**Log entry, point defects in crystals that contain zinc: gap between filled and empty levels and outward shift of the neighbours**

Below are calculated gap between filled and empty levels and outward shift of the neighbours for 17 point defects in crystals that contain zinc. The method throughout is r2SCAN, and the code is the unnamed code.

| crystal | crystal structure | defect | gap between filled and empty levels (eV) | mean outward shift of neighbours (Å) |
|---|---|---|---|---|
| Zn7TeSe2S4 | R3m | Zn vacancy (site 4 of 7), cell of 41 atoms | 0.00 | -0.234 |
| ZnSnAsP | Cc | P-on-Sn antisite, cell of 32 atoms | 0.00 | -0.179 |
| Li2ZnSeO | P4/mmm | O vacancy, cell of 39 atoms | 0.00 | 0.038 |
| ZnCd5Hg2Se8 | Cm | Cd vacancy (site 2 of 5), cell of 31 atoms | 0.00 | -0.189 |
| KZnF3 | cubic perovskite | Zn vacancy, cell of 34 atoms | 0.00 | 0.207 |
| ScZn3GaO6 | R3m | Zn vacancy (site 3 of 3), cell of 32 atoms | 0.00 | 0.273 |
| Ca3Zn2Cu2P4 | P-3m1 | Ca-on-Zn antisite, cell of 44 atoms | 0.22 | 0.159 |
| Zn3Hg2Se5 | R3m | Se vacancy (site 2 of 5), cell of 29 atoms | 0.59 | -0.416 |
| Zn3Cd4SeS6 | R3m | Se-on-S antisite (site 1 of 6), cell of 42 atoms | 1.23 | 0.086 |
| MgZn4O5 | R3m | O vacancy (site 1 of 5), cell of 29 atoms | 1.26 | -0.125 |
| ZnGa2O4 | spinel | O vacancy, cell of 27 atoms | 1.70 | -0.098 |
| Zn5Se2S3 | R3m | S vacancy (site 3 of 3), cell of 29 atoms | 1.73 | -0.223 |
| Zn7CdS8 | P3m1 | S vacancy (site 8 of 8), cell of 47 atoms | 1.88 | -0.184 |
| Zn3CdSeS3 | Cm | Zn-on-Cd antisite, +1.6% biaxial strain in the (001) plane, cell of 32 atoms | 1.97 | -0.141 |
| Mg2ZnCdO4 | Pmm2 | O vacancy (site 1 of 4), cell of 31 atoms | 2.00 | -0.017 |
| Zn2CdS3 | I-4m2 | S vacancy (next to 4 Zn), cell of 29 atoms | 2.23 | -0.220 |
| Mg5Zn2O7 | C2/m | O vacancy (next to 4 Mg and 2 Zn), cell of 55 atoms | 2.86 | -0.043 |

Averaged over the 3 crystals that contain magnesium, the gap between filled and empty levels is 2.04 eV, compared with 0.82 eV for the remaining ones. Do not look for a trend between the outward shift of the neighbours and the gap between filled and empty levels here, because the table does not show one.